Crystals that contain antimony: calculated band gaps

Calculated values of band gaps are reported here for 7 crystals that contain antimony. They were obtained with GPAW 26.7.0 at the WC level. The crystal structures had previously been relaxed with PBEsol. We note that the mean atomic mass follows from the composition and was not computed.

```
crystal,structure,band gap (eV),mean atomic mass (u)
Al3SbAsP,Cm,0.78,51.43
Sr3SbN,Pm-3m,0.21,79.73
Li9Bi2Sb,Immm,0.52,50.18
Al2SbAs,P-4m2,0.64,62.66
SnBiSbSe4,I-4m2,0.00,109.33
In3SbPN,P3m1,0.00,85.20
Ga2Tl2Bi3Sb,Pm,0.00,162.11
```

Crystals with a larger band gap generally have a lower mean atomic mass, although the trend is not without exceptions. Al3SbAsP and Li9Bi2Sb depart from this trend: Al3SbAsP has the larger band gap (0.78 eV against 0.52 eV), yet its mean atomic mass is higher (51.43 u against 50.18 u).